# Computed density of states near the Fermi level and surface energy of films with (010) faces

All values in the table come from r2SCAN calculations in the unnamed code, and they cover the density of states near the Fermi level and surface energy of 9 films with (010) faces.

\begin{tabular}{lrrrr}
\hline
crystal & crystal structure & film & DOS within 0.2 eV of the Fermi level (states/eV per atom) & surface energy (J/m²) \\
\hline
CuSn4(010) & Ccce & 6.0 Å & 0.49 & 0.4 \\
Al3Ag(010) & P2/c & 11.5 Å & 0.34 & 0.9 \\
NiPdSi2(010) & Pmn2\_1 & 21.5 Å & 0.33 & 1.8 \\
ScNbSi2(010) & Pmc2\_1 & 15.6 Å & 0.52 & 2.0 \\
Hf3CoPd2Ge3(010) & Amm2 & 11.8 Å & 0.46 & 2.1 \\
NiPtSi2(010) & Pmc2\_1 & 11.5 Å & 0.48 & 2.2 \\
TaNb(010) & Cmmm & 4.6 Å & 1.35 & 2.4 \\
Ta3CN2(010) & Cm & 5.9 Å & 0.53 & 3.1 \\
Ta3WMo2(010) & Amm2 & 6.4 Å & 1.10 & 3.6 \\
\hline
\end{tabular}

On the whole, the surface energy rises with the density of states near the Fermi level in this table. CuSn4(010) doesn't follow this. Its density of states near the Fermi level is higher than that of NiPdSi2(010) (0.49 states/eV per atom against 0.33 states/eV per atom), yet its surface energy, 0.4 J/m², is lower than the 1.8 J/m² of NiPdSi2(010). In terms of density of states near the Fermi level, the range runs from 0.33 states/eV per atom for NiPdSi2(010) up to 1.35 states/eV per atom for TaNb(010). A mean density of states near the Fermi level of 0.99 states/eV per atom holds for the 3 crystals that contain tantalum, compared with 0.44 states/eV per atom for the others.